Calculated values of surface energy, work function and mean nearest-neighbour distance across films with (110) faces

Each row of the table corresponds to one of 16 films with (110) faces and gives its surface energy, work function and mean nearest-neighbour distance. The values were calculated with PBE using VASP 6.6.1.

```
crystal        crystal structure    film  surface energy (J/m²)  work function (eV)  mean nearest-neighbour distance (Å)
ZrHfN2(110)               P4/mmm   9.1 Å                  1.463                 2.2                                2.216
Mn2NiAu(110)              P4/mmm   8.3 Å                  1.296                 4.4                                2.550
Fe4Ni3(110)                 C2/m  11.8 Å                  2.110                 4.6                                2.400
TiRu(110)              CsCl type   8.7 Å                  2.553                 4.5                                2.600
HfN(110)               rock salt   9.6 Å                  2.608                 3.6                                2.203
HfTaNbC3(110)               I4mm   9.1 Å                  1.423                 3.5                                2.170
NiAu2Pd(110)              P4/mmm   6.2 Å                  1.260                 5.2                                2.664
W2Mo5(110)                  C2/m  13.0 Å                  3.081                 4.4                                2.651
Hf6C5(110)                  C2/m  14.1 Å                  2.696                 2.9                                2.204
MnFeNi2(110)                Pmmm   6.3 Å                  1.869                 4.6                                2.453
CdAg2(110)                  Immm   9.8 Å                  0.629                 4.4                                2.954
MgPtSb(110)         half-Heusler  11.2 Å                  0.838                 4.3                                2.681
Ca(110)                      fcc  13.5 Å                  0.534                 2.8                                3.833
LuAuSn(110)         half-Heusler  11.8 Å                  1.189                 4.1                                2.860
TiAlCoNi(110)               P4mm   4.2 Å                  1.592                 4.4                                2.419
CuPd(110)              CsCl type   8.5 Å                  1.379                 5.0                                2.590
```

In general, the mean nearest-neighbour distance runs against the surface energy: where the surface energy is higher, the mean nearest-neighbour distance is usually smaller. An example that runs the other way is W2Mo5(110), whose surface energy of 3.081 J/m² is higher than the 1.423 J/m² of HfTaNbC3(110), while its mean nearest-neighbour distance, 2.651 Å, is larger than the 2.170 Å found for HfTaNbC3(110). Of all entries, W2Mo5(110) has the highest surface energy, at 3.081 J/m², while Ca(110) has the lowest surface energy, at 0.534 J/m².